Log entry: gap between filled and empty levels, change in volume per atom and maximum atomic spin moment of point defects in crystals that contain silicon

The table holds 9 point defects in crystals that contain silicon with their gap between filled and empty levels, change in volume per atom and maximum atomic spin moment, all calculated with PBEsol using the unnamed code.

```
crystal     crystal structure                      defect  gap between filled and empty levels (eV)  change in volume (%)  max. spin moment of an atom (μB)
SiC                       R3m                    14.3% Bi                                      0.00                14.426                               0.4
MgCu2SiS4              Pmn2_1  Sb-doped, cell of 32 atoms                                      0.00                 3.304                               0.1
SiGeSnN4                   Pm                     12.5% C                                      0.48                 2.743                               0.4
Mg2SiO4                 P-3m1                     12.5% N                                      0.36                 1.763                               0.5
SiO2                       P1  Sb-doped, cell of 48 atoms                                      0.72                 1.505                               0.2
Ga4SiSnO10               Amm2                     3.33% N                                      0.60                 1.008                               0.5
SiGeO4                   Cmmm   N-doped, cell of 24 atoms                                      0.44                 0.977                               0.5
TiNi4SiO8               F-43m  Ga-doped, cell of 28 atoms                                      0.00                 0.824                               1.5
ZnSiN2                  I-42d  Cu-doped, cell of 40 atoms                                      0.38                −0.193                               0.5
```

There is no clear trend linking the gap between filled and empty levels to the change in volume per atom across these rows.